This table collects 12 crystals that contain gallium. Their volume per atom, maximum atomic spin moment and formation energy were calculated with VASP at the PBE+U level. No calculation was needed for the mean atomic mass, because it is set by the formula of each crystal.

| crystal | mean atomic mass (u) | volume per atom (Å³) | max. spin moment of an atom (μB) | formation energy (eV/atom) |
|---|---|---|---|---|
| MnGaTl2F7 (Imma) | 60.6 | 16.6 | 4.68 | -2.662 |
| Mg2Mn9GaO16 (R3m) | 31.0 | 11.4 | 4.56 | -2.151 |
| Sr2GaFeF9 (P2_1) | 36.3 | 14.6 | 3.77 | -3.450 |
| EuGa3Os (Pm-3m) | 110.3 | 18.9 | 6.66 | -0.251 |
| Mn5Ga2FeO12 (Cm) | 33.1 | 10.4 | 3.95 | -1.912 |
| EuGa2P2 (P2/m) | 70.7 | 22.5 | 6.73 | -0.680 |
| Na2LiGdGa8 (P6/mmm) | 64.0 | 21.0 | 6.93 | -0.274 |
| Na2Mn3GaO8 (C2/c) | 29.2 | 11.6 | 3.92 | -1.988 |
| SrMnGa4O8 (Imm2) | 39.2 | 13.4 | 4.66 | -2.360 |
| Mn2Zn2Ga2O7 (P6_3/mmc) | 37.9 | 12.2 | 4.57 | -1.961 |
| Eu2Ga10Os3 (P4/mbm) | 104.8 | 17.8 | 6.66 | -0.259 |
| Ba2Ga3CoO8 (P2_1) | 47.9 | 16.3 | 3.01 | -2.420 |

Of all entries, Sr2GaFeF9 has the lowest formation energy and EuGa3Os the highest, at -3.450 eV/atom and -0.251 eV/atom respectively. As a rule of thumb for this set, the higher the formation energy, the larger the maximum atomic spin moment, with some exceptions. One exception is Mn5Ga2FeO12. Its formation energy is higher than that of MnGaTl2F7 (-1.912 eV/atom against -2.662 eV/atom), yet its maximum atomic spin moment is smaller (3.95 μB against 4.68 μB). Grouping the rows helps here: the crystals that contain europium, 3 in all, have a mean formation energy of -0.397 eV/atom, and the others have a mean of -2.131 eV/atom.